## Crystals of space group Pmmn that contain germanium compared by density and minimum direct gap

Using r2SCAN in VASP, we obtained the density and minimum direct gap of 7 crystals of space group Pmmn that contain germanium. The table shows them.

| crystal | density (g/cm³) | minimum direct gap (eV) |
|---|---|---|
| Cs3AgGe4 | 4.5 | 1.5 |
| ZrGeO4 | 5.9 | 1.7 |
| HfGeO4 | 8.3 | 1.8 |
| Cs3CuGe4 | 4.4 | 1.2 |
| Cs3AuGe4 | 5.0 | 1.2 |
| K3AuGe4 | 4.1 | 1.1 |
| Rb3AuGe4 | 4.7 | 1.2 |

- The density ranges from 4.1 g/cm³ for K3AuGe4 to 8.3 g/cm³ for HfGeO4.
- A trend links the two properties. When the density is higher, the minimum direct gap is usually larger as well.
- Compare Cs3AuGe4 with Cs3AgGe4. The density of Cs3AuGe4 is higher, at 5.0 g/cm³ against 4.5 g/cm³. But its minimum direct gap is smaller, at 1.2 eV against 1.5 eV.
- Along Cs3CuGe4 4.4 g/cm³, Cs3AgGe4 4.5 g/cm³, Cs3AuGe4 5.0 g/cm³, the density goes up at each step. The series differs in one element, which moves down its group.